For 11 crystals that contain hafnium we compute the c-axis product of resistivity and mean free path and bulk modulus with r2SCAN, using the unnamed plane-wave code, and collect the results in the table below.

| crystal | c-axis product of resistivity and mean free path (×10⁻¹⁶ Ω m²) | bulk modulus (GPa) |
|---|---|---|
| HfNbN (P3m1) | 25.643 | 225 |
| Hf2TiC3 (P-3m1) | 24.870 | 247 |
| HfTi2C3 (I4/mmm) | 24.815 | 249 |
| HfTi2CN2 (P-3m1) | 16.919 | 254 |
| Hf2TiC2N (P-3m1) | 29.355 | 256 |
| ZrHf2CN2 (P-3m1) | 9.689 | 264 |
| Zr2HfN3 (P-3m1) | 8.092 | 267 |
| HfNbCN (P3m1) | 19.137 | 284 |
| HfNbCN (P4/mmm) | 7.262 | 292 |
| HfTa2C3 (I4/mmm) | 8.652 | 307 |
| HfTa2C3 (P-3m1) | 12.078 | 307 |

Averaged over the 4 crystals that contain titanium, the bulk modulus is 252 GPa. For the rest of the table it is 278 GPa. A larger c-axis product of resistivity and mean free path tends to go with a lower bulk modulus in this table. HfTa2C3 (P-3m1) and Zr2HfN3 depart from the trend. With a c-axis product of resistivity and mean free path of 12.078 ×10⁻¹⁶ Ω m², HfTa2C3 (P-3m1) exceeds Zr2HfN3 (8.092 ×10⁻¹⁶ Ω m²), yet the bulk modulus of HfTa2C3 (P-3m1), 307 GPa, is higher than that of Zr2HfN3, 267 GPa. Hf2TiC2N and Hf2TiC3 form a further exception. Hf2TiC2N has the larger c-axis product of resistivity and mean free path (29.355 ×10⁻¹⁶ Ω m² against 24.870 ×10⁻¹⁶ Ω m²), but its bulk modulus of 256 GPa is higher than the 247 GPa of Hf2TiC3.